For 8 crystals of space group R3c that contain oxygen, the table gives formation energy and degree of spin polarisation near the Fermi level as calculated with PBEsol in VASP.

```
crystal  formation energy (eV/atom)  degree of spin polarisation (%)
FeRuO3                        -1.07                             3.10
ScTiO3                        -3.29                            19.06
TiIrO3                        -1.73                            35.49
TiGaO3                        -2.37                            96.59
MnBiO3                        -1.51                            97.74
TiAlO3                        -2.95                            99.57
TiFeO3                        -2.27                            99.91
VGaO3                         -2.08                           100.00
```

The highest formation energy in the table belongs to FeRuO3, -1.07 eV/atom, the lowest to ScTiO3, -3.29 eV/atom. In this table, degree of spin polarisation near the Fermi level and formation energy show no clear relation. Averaged over the 5 crystals that contain titanium, the formation energy is -2.52 eV/atom, against -1.55 eV/atom for the others.